The table covers 7 point defects in crystals that contain gallium. Its columns give the defect formation energy and maximum shift of a host atom, as calculated with MACE-MPA-0+D3(BJ) in MACE.

```
crystal	crystal structure	defect	defect formation energy (eV)	max. shift of a host atom (Å)
Ga2TeSe	–	Se-on-Ga antisite (next to 1 Ga and 3 Te), sheet, cell of 64 atoms	1.82	0.27
Sc2GaN3	P-3m1	Li interstitial, −0.5% biaxial strain in the (0001) plane, cell of 25 atoms	2.19	0.22
AlGa2In5Sb8	Amm2	Li interstitial, cell of 33 atoms	-0.39	0.10
ScAlGa2N4	P-42m	Ga interstitial, cell of 33 atoms	4.09	1.09
GaIn2P3	P3m1	Ga-on-P antisite (next to 1 Ga and 3 In), cell of 24 atoms	1.41	0.12
GaIn3As3P	R3m	Ga vacancy, cell of 31 atoms	2.42	0.56
GaAs	wurtzite	Ga vacancy, cell of 35 atoms	2.54	0.27
```

- Crystals with a higher defect formation energy mostly have a larger maximum shift of a host atom as well.
- The tendency does not hold for the Li interstitial in Sc2GaN3 and the Se-on-Ga antisite in Ga2TeSe. The defect formation energy of the Li interstitial in Sc2GaN3 is higher: 2.19 eV against 1.82 eV. But its maximum shift of a host atom is smaller: 0.22 Å against 0.27 Å.
- The table holds 3 crystals that contain indium. The mean defect formation energy is 1.15 eV for these and 2.66 eV for the rest.
- The defect formation energy ranges from −0.39 eV for the Li interstitial in AlGa2In5Sb8 to 4.09 eV for the Ga interstitial in ScAlGa2N4.